## Computed electron affinity, minimum direct gap and mean nearest-neighbour distance in films with (110) faces that contain oxygen

For this exercise I calculated the electron affinity, minimum direct gap and mean nearest-neighbour distance of 9 films with (110) faces that contain oxygen with PBEsol, running GPAW, and collected the results in the table below.

```
crystal        crystal structure                    film  electron affinity (eV)  minimum direct gap (eV)  mean nearest-neighbour distance (Å)
LaSO(110)                   Cmce                  10.7 Å                     1.8                    1.844                                2.215
MgO(110)                       –  7 Å, Mg at the surface                     2.7                    1.936                                2.041
Mg2CdO3(110)              I4/mmm                   4.4 Å                     3.2                    2.211                                2.113
MgZnO2(110)                    –  8 Å, Zn at the surface                     3.3                    2.668                                2.109
ZrO2(110)               I4_1/amd                   4.2 Å                     2.6                    2.707                                1.960
TiO2(110)               I4_1/amd                   5.3 Å                     4.4                    2.865                                1.815
SiCO4(110)                C222_1                  13.3 Å                     5.6                    2.962                                1.398
Lu2Si2O7(110)               C2/m                  15.9 Å                     2.6                    4.086                                1.739
Y2Si2O7(110)                C2/m                  10.7 Å                     2.1                    4.284                                1.744
```

- On the whole, minimum direct gap falls as mean nearest-neighbour distance rises in this table, though not in every case.
- Not every pair fits. The minimum direct gap of Y2Si2O7(110) is larger than that of SiCO4(110) (4.284 eV against 2.962 eV), although the mean nearest-neighbour distance of Y2Si2O7(110) is larger (1.744 Å against 1.398 Å).
- The mean nearest-neighbour distance ranges from 1.398 Å for SiCO4(110) up to 2.215 Å for LaSO(110).